For 7 crystals of the Cu3Au type, the degree of spin polarisation near the Fermi level, mean nearest-neighbour distance, maximum atomic spin moment and density of states near the Fermi level given below were calculated with PW91 using SIESTA 5.4.2.

```
crystal  degree of spin polarisation (%)  mean nearest-neighbour distance (Å)  max. spin moment of an atom (μB)  DOS within 0.2 eV of the Fermi level (states/eV per atom)
MnPd3                                 17                               2.7767                               4.0                                                       0.92
MnPt3                                 18                               2.7824                               3.9                                                       0.81
FePt3                                 32                               2.7701                               3.3                                                       0.99
MnNi3                                  2                               2.5208                               3.2                                                       0.92
MnZn3                                 30                               2.6616                               2.9                                                       0.54
FeCo3                                 70                               2.5071                               2.7                                                       1.01
Mn3Si                                 49                               2.5432                               1.7                                                       1.08
```

Among these crystals, MnNi3 has the lowest degree of spin polarisation near the Fermi level, 2 %, while that of FeCo3 is highest, 70 %. A larger maximum atomic spin moment tends to go with a lower degree of spin polarisation near the Fermi level in this table.

MnPt3 and MnNi3 go against this tendency: MnPt3 has the larger maximum atomic spin moment (3.9 μB against 3.2 μB), yet its degree of spin polarisation near the Fermi level, 18 %, is higher than that of MnNi3, 2 %. Along MnNi3 2 %, MnPd3 17 %, MnPt3 18 %, where one element is replaced by the next in its group, the degree of spin polarisation near the Fermi level grows step by step.